### Calculated effective hole mass and density of crystals of space group I-4m2

Calculations with optB88-vdW in SIESTA give the effective hole mass and density listed below for 8 crystals of space group I-4m2.

```
crystal,hole mass (mₑ),density (g/cm³)
Al3BiSb2,0.097,4.666
Ga2InN3,0.174,6.171
Cd3Se2S,0.193,5.137
Zn5SeS4,0.372,4.205
MgZn2Se2S,0.374,4.130
AlGa2N3,0.460,5.027
Mg5TeSe2S2,0.699,2.914
Sc2AsPO8,2.774,3.969
```

As a general tendency, the effective hole mass is smaller where the density is higher. One exception concerns Cd3Se2S and Al3BiSb2. The density is higher for Cd3Se2S (5.137 g/cm³) than for Al3BiSb2 (4.666 g/cm³), while the effective hole mass of Cd3Se2S, at 0.193 mₑ, is larger than that of Al3BiSb2, at 0.097 mₑ. The highest density in the table belongs to Ga2InN3, at 6.171 g/cm³, and the lowest to Mg5TeSe2S2, at 2.914 g/cm³.